Sheets that contain tellurium: interlayer binding energy, mean nearest-neighbour distance and layer spacing

For 15 sheets that contain tellurium, the interlayer binding energy, mean nearest-neighbour distance and layer spacing were calculated in MACE at the MACE-MPA-0+D3(BJ) level and are listed in the table.

| crystal | form | binding energy of the two layers (J/m²) | mean nearest-neighbour distance (Å) | layer spacing (Å) |
|---|---|---|---|---|
| Bi2Te3 | turned 180°, Te over a deeper Te | 0.4636 | 3.0957 | 10.371 |
| BiSbTe3 | turned 180°, Te over a deeper Te | 0.4683 | 3.0538 | 10.300 |
| Bi2Te2Se | parallel, Te over Bi | 0.4134 | 3.0522 | 10.297 |
| Sb2Te3 | turned 180°, Te over Sb | 0.4752 | 3.0256 | 10.135 |
| BiSbTe2Se | turned 180°, Te over Te | 0.4241 | 2.9818 | 10.076 |
| BiSbTe2S | turned 180°, Te over Sb | 0.3922 | 2.9702 | 9.973 |
| BiSbTeSe2 | parallel, Se over Se | 0.2014 | 2.9037 | 10.645 |
| HgPbTe2 | parallel, Te over a hollow | 0.4068 | 2.8998 | 7.990 |
| ScSbTeSe2 | parallel, Te over a deeper Se | 0.5006 | 2.8020 | 9.511 |
| GaInTeSe | turned 180°, Se over Te | 0.2085 | 2.6398 | 9.055 |
| MoTeSe | parallel, Te over Mo | 0.5420 | 2.6056 | 6.725 |
| GaTe | parallel, Te over Te | 0.1711 | 2.5619 | 9.099 |
| WTeS | turned 180°, S over a hollow | 0.7400 | 2.5266 | 6.429 |
| MoTeS | turned 180°, S over a hollow | 0.4668 | 2.5236 | 6.491 |
| Ga2TeSe | turned 180°, Te over a hollow | 0.3474 | 2.5067 | 7.963 |

At the two ends of the interlayer binding energy range are WTeS, with 0.7400 J/m², and GaTe, with 0.1711 J/m². The interlayer binding energy and the layer spacing show no clear relation in this table. Similar interlayer binding energies do not imply similar layer spacings: Sb2Te3 and MoTeS have interlayer binding energies of 0.4752 J/m² and 0.4668 J/m² but layer spacings of 10.135 Å and 6.491 Å.